# Work function, surface energy and density of states near the Fermi level for a set of films with (11-20) faces

Table contents: work function, surface energy and density of states near the Fermi level of 8 films with (11-20) faces, from PBEsol calculations performed with Quantum ESPRESSO 7.5.

```
crystal           crystal structure   film  work function (eV)  surface energy (J/m²)  DOS within 0.2 eV of the Fermi level (states/eV per atom)
Al2PN(11-20)                   R-3m  6.3 Å                 4.4                  0.529                                                        0.1
Si3C(11-20)                     R3m  9.9 Å                 4.8                  0.976                                                        0.3
WMoN2(11-20)                   P3m1  8.7 Å                 4.2                  1.537                                                        0.6
AuPt(11-20)                 WC type  8.3 Å                 5.3                  1.717                                                        0.8
CoCu(11-20)                 WC type  6.1 Å                 4.6                  2.328                                                        1.1
TiAlN2(11-20)                  R-3m  7.2 Å                 3.8                  3.046                                                        0.4
NbVC(11-20)                    P3m1  6.0 Å                 3.5                  3.431                                                        1.0
Zr2Hf2C3N(11-20)               R-3m  6.5 Å                 3.2                  3.464                                                        0.3
```

The highest surface energy is found for Zr2Hf2C3N(11-20), the lowest surface energy for Al2PN(11-20). In most cases the work function is smaller where the surface energy is higher. AuPt(11-20) deviates from this trend: its surface energy (1.717 J/m²) exceeds that of Al2PN(11-20) (0.529 J/m²), yet its work function (5.3 eV) is larger than that of Al2PN(11-20) (4.4 eV). CoCu(11-20) and WMoN2(11-20) also depart from the trend. CoCu(11-20) has the higher surface energy (2.328 J/m² against 1.537 J/m²), but its work function is larger than that of WMoN2(11-20) (4.6 eV against 4.2 eV).